## Calculated Debye temperature and maximum zone-centre phonon frequency without LO shift of crystals of space group Imm2

Here we look at 11 crystals of space group Imm2. For each of them the table gives the Debye temperature and maximum zone-centre phonon frequency without LO shift, calculated with PET-OMat-S in UPET.

| crystal | elastic Debye temperature (K) | max. phonon at Γ, no LO shift (cm⁻¹) |
|---|---|---|
| TaNbAl2O8 | 581 | 841.1 |
| Si5GeC4 | 849 | 795.9 |
| TaNbMoC3 | 617 | 654.5 |
| Ga5AsP3N | 414 | 448.6 |
| AlGa4AsP4 | 411 | 426.2 |
| Al3AsP2 | 472 | 423.6 |
| In5AsP3N | 287 | 384.6 |
| In3Sb2P | 213 | 285.2 |
| TaNbMo2 | 326 | 244.4 |
| CoPdPt | 315 | 196.4 |
| Zn2HgTe3 | 182 | 169.3 |

If we compare the Debye temperature with the maximum zone-centre phonon frequency without LO shift, we see a general tendency for a higher Debye temperature to come with a higher maximum zone-centre phonon frequency without LO shift. An exception is TaNbMo2. Its Debye temperature (326 K) is higher than that of In5AsP3N (287 K), while its maximum zone-centre phonon frequency without LO shift (244.4 cm⁻¹) is lower than that of In5AsP3N (384.6 cm⁻¹). The maximum zone-centre phonon frequency without LO shift of TaNbAl2O8, 841.1 cm⁻¹, is the highest in the table, while that of Zn2HgTe3, 169.3 cm⁻¹, is the lowest.